Results for chlorine-doped crystals: substitution energy and distance to the site's neighbours

Runs with r2SCAN+D3(BJ) in VASP give the substitution energy and distance to the site's neighbours of 14 chlorine-doped crystals shown below.

```
crystal     crystal structure                      defect  substitution energy (eV)  mean distance to neighbours (Å)
NbMoSe3S                 P3m1  Cl-doped, cell of 36 atoms                     −0.70                             2.55
Ta2W2TeSe7                 Cm  Cl-doped, cell of 24 atoms                     −0.57                             2.53
TaMoSe2S2               P-6m2  Cl-doped, cell of 24 atoms                     −0.69                             2.58
Sn2Se3S                  P2/m  Cl-doped, cell of 24 atoms                     −0.41                             2.79
HfSnSeS3                 P3m1  Cl-doped, cell of 24 atoms                      0.09                             2.65
MoSeS                   P-6m2  Cl-doped, cell of 24 atoms                      0.62                             2.49
TiSnSe4                  P3m1  Cl-doped, cell of 24 atoms                     −0.84                             2.62
Mo2TeSe3                P-6m2  Cl-doped, cell of 36 atoms                     −0.26                             2.47
HfSnSe3S                 P3m1  Cl-doped, cell of 24 atoms                     −0.23                             2.78
W3MoS8                  P-6m2  Cl-doped, cell of 36 atoms                      1.62                             2.52
BiSe                    P-3m1  Cl-doped, cell of 36 atoms                     −0.02                             2.97
BiI                      C2/m  Cl-doped, cell of 24 atoms                     −0.41                             2.81
TiMoTe2S2                P3m1  Cl-doped, cell of 24 atoms                      0.49                             2.54
Sn2TeS3                  P3m1  Cl-doped, cell of 24 atoms                     −0.12                             2.79
```

Knowing the distance to the site's neighbours of a crystal here says little about its substitution energy. The defects are neutral. Their energies refer to atoms exchanged with the pure elements.